# Table of change in volume per atom, density of states near the Fermi level and substitution energy for nickel-doped crystals

All values in the table below are results of calculations with PBE in Quantum ESPRESSO 7.5. They give the change in volume per atom, density of states near the Fermi level and substitution energy of 9 nickel-doped crystals.

```
crystal,crystal structure,defect,change in volume (%),DOS within 0.4 eV of the Fermi level (states/eV per atom),substitution energy (eV)
ZnBe4Pd,F-43m,"Ni-doped, cell of 24 atoms",-1.5,0.2,-0.58
LaFeSi,P4/nmm,"Ni-doped, cell of 24 atoms",-0.1,0.8,-0.51
TaCo2,cubic Laves,"Ni-doped, cell of 24 atoms",0.1,1.4,-0.04
CoSi2,fluorite,"Ni-doped, cell of 24 atoms",0.3,0.3,0.04
Ru,fcc,"Ni-doped, cell of 27 atoms",-0.6,1.1,0.15
Fe7Co,Im-3m,"Ni-doped, cell of 32 atoms",0.5,0.8,0.18
Mo,bcc,"Ni-doped, cell of 32 atoms",-0.8,0.7,0.75
PdPb2,I4/mcm,"Ni-doped, cell of 24 atoms",-1.1,0.5,0.96
Ti3Ir,Pm-3n,"Ni-doped, cell of 32 atoms",-0.5,1.3,1.56
```

The substitution energy gives no reliable indication of the density of states near the Fermi level in this set. With respect to the substitution energy, the extremes are Ni-doped Ti3Ir at 1.56 eV and Ni-doped ZnBe4Pd at −0.58 eV.

All defects considered are neutral. Their energies are given for exchange of atoms with the pure elements.